Crystals that contain nickel, calculated net spin moment per atom and formation energy

I calculated the net spin moment per atom and formation energy for 10 crystals that contain nickel with PBE+D3(BJ), using VASP 6.6.1, and list the results below. The mean atomic mass column comes from the formula alone, not from the calculations. I cannot tell from these calculations whether every crystal listed can be made, and some are known only on paper.

```
crystal	structure	mean atomic mass (u)	net moment per atom (μB)	formation energy (eV/atom)
TiNiCl6	R3	40	0.250	-1.289
NiBrCl	R3m	58	0.667	-0.646
NiIrCl6	C2	58	0.125	-0.620
NiOsCl6	C2	58	0.000	-0.590
NiBr2	R-3m	73	0.667	-0.587
VNiS4	P-6m2	40	0.066	-0.574
NiIBr	R3m	88	0.000	-0.494
Ni2PBr2Cl	Pmm2	57	0.207	-0.361
NiPSeS2	C2	47	0.351	-0.263
ZnNiBrN	R3m	54	0.460	0.156
```

Sorting by net spin moment per atom does not bring the mean atomic mass into any clear order. Averaged over the 5 crystals that contain bromine, the net spin moment per atom is 0.400 μB. For the rest it is 0.158 μB.